## Crystals of space group R3m: band gaps

The table lists the band gaps of 19 crystals of space group R3m, calculated with HSE06 in VASP 6.6.1. We use crystal structures that PBE relaxed beforehand. We take the mean atomic mass from the chemical formula. No calculation is needed for it.

```
crystal      mean atomic mass (u)  band gap (eV)
ScAlBi2                    122.47          0.766
AlAuAsI                    106.44          1.749
AlAuAsBr                    94.69          1.775
AlGa4Sb5                    91.47          0.627
HfPbO3                      86.74          4.106
AlAuAsCl                    83.58          1.797
Zn2SeS                      60.45          2.493
Si3Ge7                      59.27          1.038
LiGaSe2                     58.65          0.820
Al2Ga3As3N2                 51.59          0.000
Al3GaAs3P                   50.80          1.999
GaCuPCl                     49.92          2.551
Cu4SnP10                    45.51          1.050
CrCuS2                      44.92          1.159
EuCO3                       42.39          2.717
Mg2SeS                      39.91          3.624
AlInO3                      37.96          3.642
Al4InP5                     37.76          1.835
AlGaPN                      35.42          0.000
```

Each step down the group lowers the band gap, as the series AlAuAsCl 1.797 eV, AlAuAsBr 1.775 eV, AlAuAsI 1.749 eV shows. Knowing the band gap of a crystal in this table tells us little about its mean atomic mass.